Calculated density of states near the Fermi level and work function for films with (110) faces

The numbers below are calculated, not measured: density of states near the Fermi level and work function for 8 films with (110) faces, obtained with PBEsol in VASP. The crystal structures were relaxed beforehand with PBE, not with the method used for these values.

| crystal | crystal structure | film | DOS within 0.2 eV of the Fermi level (states/eV per atom) | work function (eV) |
|---|---|---|---|---|
| Ni2AuIr(110) | Pmmm | 6.5 Å | 1.61 | 5.340 |
| Pt4Ru(110) | I4/mmm | 5.9 Å | 1.59 | 5.601 |
| Ta2Nb3(110) | – | 12 Å, Ta at the surface | 1.56 | 4.824 |
| TaNb(110) | – | 9 Å, Ta at the surface | 1.50 | 4.834 |
| TaNb3(110) | Fm-3m | 7.0 Å | 1.40 | 4.752 |
| Ta(110) | bcc | 18.8 Å | 1.36 | 4.832 |
| TiNbCN(110) | P4/mmm | 4.4 Å | 0.41 | 3.135 |
| MgCd(110) | Pmma | 8.2 Å | 0.38 | 3.893 |

If you sort by work function, Pt4Ru(110) comes out on top with 5.601 eV and TiNbCN(110) at the bottom with 3.135 eV. Looking down the columns, crystals with a larger work function usually also show a higher density of states near the Fermi level. Pt4Ru(110) and Ni2AuIr(110) go against the trend. The work function is larger for Pt4Ru(110) (5.601 eV versus 5.340 eV), but the density of states near the Fermi level of Pt4Ru(110) (1.59 states/eV per atom) is lower than that of Ni2AuIr(110) (1.61 states/eV per atom).